**Formation energy, density, effective hole mass and mean nearest-neighbour distance in crystals that contain boron**

For 12 crystals that contain boron, the table gives the formation energy, density, effective hole mass and mean nearest-neighbour distance as calculated with PBEsol in VASP.

| crystal | structure | formation energy (eV/atom) | density (g/cm³) | hole mass (mₑ) | mean nearest-neighbour distance (Å) |
|---|---|---|---|---|---|
| KZn2BO3F2 | R32 | -2.175 | 3.08 | 2.0 | 1.7724 |
| Na3BSe3 | C2/c | -0.767 | 3.25 | 1.4 | 2.3830 |
| InB5N6 | P31m | -0.863 | 4.94 | 1.0 | 1.6153 |
| Sc3BN4 | Pm | -1.384 | 3.49 | 0.9 | 1.8342 |
| Al5B3N8 | Cm | -1.189 | 3.35 | 0.9 | 1.6900 |
| AlB5N6 | R3 | -1.229 | 3.47 | 0.8 | 1.5902 |
| AlB5N6 | P31m | -1.263 | 3.49 | 0.7 | 1.5883 |
| Sc5BN6 | R32 | -1.599 | 3.62 | 0.7 | 1.8596 |
| YGaBN3 | P3m1 | -0.500 | 5.12 | 0.6 | 1.8114 |
| AlGaBN3 | P3m1 | -0.847 | 4.47 | 0.6 | 1.7335 |
| GaCu2BTe4 | I-4 | -0.029 | 6.23 | 0.2 | 2.3986 |
| Ga5BAs6 | Pmm2 | -0.198 | 5.33 | 0.1 | 2.3243 |

Of all entries, GaCu2BTe4 shows the highest density (6.23 g/cm³), while KZn2BO3F2 shows the lowest density (3.08 g/cm³). The effective hole mass and the density mostly move in opposite directions in this table.

The tendency fails for InB5N6 against AlB5N6 (P31m): the effective hole mass of InB5N6 is larger (1.0 mₑ versus 0.7 mₑ), and still its density is higher (4.94 g/cm³ versus 3.49 g/cm³). On average, the density is 5.29 g/cm³ for the 4 crystals that contain gallium and 3.59 g/cm³ for the others.